Summary of minimum direct gap and mean nearest-neighbour distance for films that contain phosphorus

This memo reports the minimum direct gap and mean nearest-neighbour distance of 12 films that contain phosphorus. All values were calculated with r2SCAN+D3(BJ) using the unnamed code.

| crystal | crystal structure | film | minimum direct gap (eV) | mean nearest-neighbour distance (Å) |
|---|---|---|---|---|
| Ga3Sb2P(010) | Imm2 | 18.7 Å | 0.7 | 2.4507 |
| Al2SbP(11-20) | R3m | 18.5 Å | 1.1 | 2.4276 |
| In6SbAs2P3(10-10) | P31m | 13.0 Å | 1.2 | 2.5679 |
| GaIn2AsP2(010) | Cc | 18.5 Å | 1.4 | 2.4294 |
| AlGa4P5(100) | Imm2 | 7.8 Å | 1.5 | 2.3253 |
| GaInAsP(11-20) | R3m | 8.3 Å | 1.7 | 2.4054 |
| LiZnP(110) | half-Heusler | 10.2 Å | 1.7 | 2.4097 |
| AlGa2P3(100) | Imm2 | 11.7 Å | 1.8 | 2.3321 |
| ZnP2(100) | Pna2_1 | 13.8 Å | 1.9 | 2.2203 |
| GaInP2(11-20) | P3m1 | 10.0 Å | 1.9 | 2.3836 |
| Si6P2N4O3(010) | – | 8 Å, P at the surface | 2.0 | 1.6984 |
| Ca2PN3(001) | Cmce | 16.8 Å | 3.0 | 1.8798 |

The minimum direct gap tends to decrease as the mean nearest-neighbour distance increases. Crystals whose mean nearest-neighbour distance is larger mostly show a smaller minimum direct gap. This does not hold for GaInP2(11-20) and AlGa4P5(100). The mean nearest-neighbour distance is 2.3836 Å for GaInP2(11-20) and 2.3253 Å for AlGa4P5(100), whereas the minimum direct gap is 1.9 eV for GaInP2(11-20) and 1.5 eV for AlGa4P5(100), so that the minimum direct gap of GaInP2(11-20) is larger.